The table below gives the minimum direct gaps of 8 crystals of four elements, calculated with HSEsol in the unnamed code. The structures were not relaxed in these calculations but had been relaxed with HSE06 before. I should add that the mean atomic mass comes from the formula, not from the calculations.

| crystal | structure | mean atomic mass (u) | minimum direct gap (eV) |
|---|---|---|---|
| Zn4CdTeSe4 | Imm2 | 81.74 | 1.50 |
| Sr2ScBiO6 | R-3 | 52.52 | 3.92 |
| MgZn2Hg2Te5 | I-4m2 | 119.42 | 1.05 |
| Zn2GeSnAs4 | I-4 | 77.72 | 0.75 |
| MgSn2Pb2Se5 | Imm2 | 107.10 | 0.58 |
| Zn4CdTe4Se | Imm2 | 96.33 | 1.81 |
| ScHfTaO6 | P4_2nm | 55.60 | 5.15 |
| Mg2InCuS4 | I-42m | 44.40 | 2.38 |

The minimum direct gap is largest for ScHfTaO6 and smallest for MgSn2Pb2Se5, at 5.15 eV and 0.58 eV. The mean atomic mass and the minimum direct gap tend to move in opposite directions: crystals with a higher mean atomic mass mostly show a smaller minimum direct gap. This does not hold for Zn4CdTe4Se and Zn2GeSnAs4. The mean atomic mass of Zn4CdTe4Se is higher, at 96.33 u against 77.72 u, but its minimum direct gap is larger, at 1.81 eV against 0.75 eV. The tendency does not hold for ScHfTaO6 and Mg2InCuS4 either. Of these two, ScHfTaO6 has the higher mean atomic mass (55.60 u versus 44.40 u), and yet its minimum direct gap of 5.15 eV is larger than that of Mg2InCuS4, which is 2.38 eV. Averaged over the 4 crystals that contain zinc, the minimum direct gap is 1.28 eV. For the remaining crystals it is 3.01 eV.